# Table of formation energy and elastic constant C12 for crystals that contain zinc

The following 15 crystals that contain zinc were calculated with PET-MAD-S 1.6+D3(BJ) in UPET 0.3.1, and the table gives their formation energy and elastic constant C12. The mean atomic mass is not a calculated quantity. It follows directly from the chemical formula.

| crystal | structure | mean atomic mass (u) | formation energy (eV/atom) | C12 (GPa) |
|---|---|---|---|---|
| MgZnPF | P-6m2 | 35 | −1.4995 | 107.96 |
| MgZn3S4 | P3m1 | 44 | −1.2115 | 55.98 |
| MgZn4Se2S3 | R3m | 54 | −1.0927 | 51.79 |
| ZnS | zinc blende | 49 | −1.0605 | 64.25 |
| Zn3CdS4 | P3m1 | 55 | −0.9832 | 55.28 |
| ZnAlBS4 | I-4 | 33 | −0.9831 | 39.39 |
| ZnGeBr6 | R3 | 77 | −0.9053 | 20.63 |
| Zn2CdHgS4 | P3m1 | 72 | −0.7745 | 51.08 |
| Zn5Te3Se2 | R3m | 87 | −0.6577 | 35.35 |
| ZnTe | zinc blende | 96 | −0.5654 | 39.66 |
| ZnInAsSe | R3m | 84 | −0.5581 | 40.45 |
| Zn2PBr | P3m1 | 60 | −0.5446 | 42.29 |
| ZnPbSe2 | R3m | 108 | −0.5366 | 25.49 |
| ZnSiPbSe4 | I-4 | 88 | −0.5145 | 43.57 |
| ZnHgBiI | P3m1 | 150 | −0.1628 | 25.26 |

At the upper end of the elastic constant C12 range is MgZnPF with 107.96 GPa. At the lower end is ZnGeBr6 with 20.63 GPa. There is a tendency for the formation energy to be lower in crystals whose elastic constant C12 is higher, with some exceptions. A counterexample is ZnSiPbSe4 against ZnGeBr6: its elastic constant C12 is higher (43.57 GPa against 20.63 GPa), but its formation energy of −0.5145 eV/atom is higher than the −0.9053 eV/atom of ZnGeBr6. For the 3 crystals in the table that contain magnesium, the elastic constant C12 averages 71.91 GPa. The remaining crystals average 40.23 GPa.